For 9 crystals of space group Cm that contain arsenic we calculated the volume per atom, formation energy and band gap with PBEsol in VASP, and the results are gathered in the table below. The mean atomic mass is not a result of the calculations but follows directly from the chemical formula. It is worth remembering that PBEsol usually gives band gaps smaller than those found in measurements. Whether all of these crystals can be made is not something these calculations can answer, and some of them exist only on paper.

```
crystal        volume per atom (Å³)  formation energy (eV/atom)  mean atomic mass (u)  band gap (eV)
TaNbAs2P2                     16.65                     -0.6502                    81          0.000
GaInBiAs                      29.79                     -0.0479                   117          0.000
AlIn2TlSbAs3                  28.71                     -0.1084                   101          0.000
Al3In3SbAs2P3                 25.05                     -0.2751                    66          0.655
Sb4AsPS4                      22.76                     -0.1825                    72          0.000
AlGaIn4As6                    26.28                     -0.2464                    84          0.000
Ca2Si2As3Br3                  26.82                     -0.6904                    60          0.000
AlIn5As6                      27.27                     -0.2302                    88          0.000
Al5InAs3P3                    22.40                     -0.4379                    47          1.166
```

There is a general tendency for the formation energy to be higher in crystals whose mean atomic mass is higher, with some exceptions. One exception to this is TaNbAs2P2, which has a higher mean atomic mass than Al3In3SbAs2P3 (81 u against 66 u), yet its formation energy of -0.6502 eV/atom is lower than the -0.2751 eV/atom of Al3In3SbAs2P3. Splitting the table helps here: the 6 crystals that contain indium reach a mean formation energy of -0.2243 eV/atom, and the remaining ones -0.5077 eV/atom. Of all the crystals in the table, GaInBiAs has the highest formation energy at -0.0479 eV/atom, while Ca2Si2As3Br3 has the lowest at -0.6904 eV/atom.